Calculations with PBE+D3(BJ) in GPAW 26.7.0 were performed for 8 crystals of space group C2, and the resulting band gap and formation energy are collected in the table below. The band gaps given here were calculated with PBE+D3(BJ) and are therefore usually smaller than measured ones.

| crystal | band gap (eV) | formation energy (eV/atom) |
|---|---|---|
| ZrTiI8 | 1.01 | -1.174 |
| TeS2 | 0.88 | -0.051 |
| Se5O | 0.59 | -0.029 |
| Te2S | 0.48 | -0.044 |
| InPTe2S2 | 0.24 | -0.140 |
| PtSeS | 0.00 | -0.408 |
| AsP | 0.00 | 0.046 |
| TaAgP2Se6 | 0.00 | -0.172 |

In this set of crystals, the formation energy shows no clear dependence on the band gap. The lowest formation energy is obtained for ZrTiI8, with -1.174 eV/atom, and the highest for AsP, with 0.046 eV/atom.